**Table of formation energies for crystals of space group P-6m2**

Please find below the formation energies of 6 crystals of space group P-6m2, which I calculated with r2SCAN+D3(BJ) in GPAW 26.7.0. Unlike the other columns, the mean atomic mass is taken from the formula rather than from the calculations.

<table>
<tr><th>crystal</th><th>mean atomic mass (u)</th><th>formation energy (eV/atom)</th></tr>
<tr><td>GaInSe2</td><td>86</td><td>−0.66</td></tr>
<tr><td>TaNbW2Se8</td><td>106</td><td>−0.78</td></tr>
<tr><td>NbWSe4</td><td>99</td><td>−0.80</td></tr>
<tr><td>TiMoSe4</td><td>77</td><td>−0.95</td></tr>
<tr><td>TiMo3S8</td><td>49</td><td>−1.15</td></tr>
<tr><td>TaNb3S8</td><td>60</td><td>−1.29</td></tr>
</table>

Crystals with a higher formation energy tend, on the whole, to have a higher mean atomic mass as well. This does not hold for GaInSe2 and TaNbW2Se8. The formation energy of GaInSe2 is higher, at −0.66 eV/atom against −0.78 eV/atom, but its mean atomic mass is lower, at 86 u against 106 u. The formation energy ranges from −1.29 eV/atom for TaNb3S8 to −0.66 eV/atom for GaInSe2.